Calculations with SevenNet-0 in SevenNet 0.13.0 were made for 14 crystals that contain sulfur, and the mean nearest-neighbour distance, minimum optical phonon frequency and maximum zone-centre phonon frequency without LO shift obtained from them are listed below.

| crystal | mean nearest-neighbour distance (Å) | min. optical phonon at Γ (cm⁻¹) | max. phonon at Γ, no LO shift (cm⁻¹) |
|---|---|---|---|
| Sr6CSN2 (P4/mmm) | 2.72 | -145.69 | 424.2 |
| MgZn5Cd2S8 (P3m1) | 2.39 | 25.01 | 333.3 |
| VIn2CS (P-6m2) | 2.42 | -146.11 | 488.6 |
| Sr2ScS3F (I4mm) | 2.45 | -51.00 | 325.7 |
| Cu2HgSiTe3S (Cm) | 2.43 | 26.86 | 469.0 |
| Rb2ZnSeSO6 (R-3m) | 1.94 | 38.68 | 906.0 |
| Ta3NbS10 (Pmm2) | 2.34 | -97.06 | 435.2 |
| Nb4S5O5 (P-1) | 2.08 | -84.52 | 784.5 |
| K2In2TeSO2 (Pmm2) | 2.41 | 12.00 | 365.5 |
| Mg3HgSe2S2 (P3m1) | 2.52 | 27.30 | 330.3 |
| TaNbS5 (I4mm) | 2.32 | -93.69 | 513.6 |
| InBiSO2 (I4mm) | 2.40 | -109.85 | 517.4 |
| Cd3HgSeS3 (P3m1) | 2.60 | 24.90 | 265.9 |
| ScInS3 (P6_3/mmc) | 2.56 | 39.52 | 335.2 |

The maximum zone-centre phonon frequency without LO shift and the mean nearest-neighbour distance largely ran against each other: a higher maximum zone-centre phonon frequency without LO shift usually came with a smaller mean nearest-neighbour distance. This did not hold for Sr6CSN2 and Sr2ScS3F. The maximum zone-centre phonon frequency without LO shift of Sr6CSN2 was higher (424.2 cm⁻¹ against 325.7 cm⁻¹), while its mean nearest-neighbour distance was larger (2.72 Å against 2.45 Å). The comparison of Cu2HgSiTe3S with MgZn5Cd2S8 gave one more exception. In spite of the higher maximum zone-centre phonon frequency without LO shift of Cu2HgSiTe3S, 469.0 cm⁻¹ compared with 333.3 cm⁻¹, its mean nearest-neighbour distance of 2.43 Å was larger than the 2.39 Å of MgZn5Cd2S8. Among the crystals of the table, Sr6CSN2 had the largest mean nearest-neighbour distance, at 2.72 Å, and Rb2ZnSeSO6 the smallest, at 1.94 Å. In the table of phonon frequencies, a negative entry stood for an imaginary frequency, and such a frequency showed that the structure was not stable in this form. It should be kept in mind that some of these crystals existed only on paper, and calculations of this kind did not establish whether each could be made.